## Calculated volume per atom and formation energy: crystals that contain iron

For each of 10 crystals that contain iron, the table gives volume per atom and formation energy. These are PBE+U results obtained with VASP.

| crystal | structure | volume per atom (Å³) | formation energy (eV/atom) |
|---|---|---|---|
| Mn2FeAsO7 | Cm | 12.8 | -1.782 |
| Sr4NbFeO8 | Cmmm | 14.6 | -2.988 |
| Ba5Fe4CO13 | Pm | 14.7 | -2.424 |
| Li2Fe2TeO6 | C2/m | 11.5 | -1.792 |
| Sm9Eu2In9Fe4 | Cmmm | 25.9 | -0.259 |
| Cr2Fe3O8 | Cmce | 11.4 | -1.732 |
| BaFe4PbO8 | Imm2 | 15.7 | -1.893 |
| YVFeO4 | P2_1/m | 13.2 | -2.734 |
| KFeNiF5 | Imma | 15.6 | -2.504 |
| Al2FeSbO6 | R3 | 10.7 | -2.412 |

Formation energy ranges from -2.988 eV/atom for Sr4NbFeO8 to -0.259 eV/atom for Sm9Eu2In9Fe4. For these crystals, volume per atom and formation energy are not related in any evident way.

Some of these crystals exist only on paper. The calculations do not show whether each can be made.